For 9 point defects in crystals that contain gallium, the maximum atomic spin moment and defect formation energy below were calculated with PBE using Quantum ESPRESSO 7.5.

| crystal | crystal structure | defect | max. spin moment of an atom (μB) | defect formation energy (eV) |
|---|---|---|---|---|
| AlGa2InO6 | Cm | Ga vacancy (site 2 of 2), cell of 29 atoms | 0.661 | 8.87 |
| GaInO3 | R3c | Ga vacancy, cell of 39 atoms | 0.377 | 8.38 |
| AlGaIn2O6 | R3 | In vacancy (site 1 of 2), cell of 39 atoms | 0.428 | 7.87 |
| GaIn3N4 | P-43m | Ga vacancy, cell of 31 atoms | 0.483 | 6.87 |
| GaInN2 | P3m1 | In vacancy (site 2 of 3), cell of 35 atoms | 0.550 | 5.85 |
| AlGaInN3 | Pmm2 | In vacancy (site 2 of 2), cell of 23 atoms | 0.497 | 5.30 |
| Ga2AsP | R3m | As interstitial, cell of 29 atoms | 0.160 | 3.39 |
| GaBP2 | R3m | P vacancy (next to 3 B and 1 Ga), +1% biaxial strain in the (0001) plane, cell of 27 atoms | 0.081 | 3.18 |
| GaInCdO4 | Imma | Cd-on-In antisite, cell of 28 atoms | 0.147 | 2.84 |

Crystals with a higher defect formation energy mostly have a larger maximum atomic spin moment. The tendency fails for the Ga vacancy in GaInO3 compared with the In vacancy in GaInN2: defect formation energy 8.38 eV against 5.85 eV, yet maximum atomic spin moment 0.377 μB against 0.550 μB, so its maximum atomic spin moment is smaller despite its higher defect formation energy. The Ga vacancy in AlGa2InO6 has the highest defect formation energy in the table (8.87 eV), the Cd-on-In antisite in GaInCdO4 the lowest defect formation energy (2.84 eV). Averaged over the 3 crystals that contain aluminium, the defect formation energy is 7.35 eV. Over the others it is 5.08 eV.

The defects are neutral, and their energies refer to atoms exchanged with the pure elements.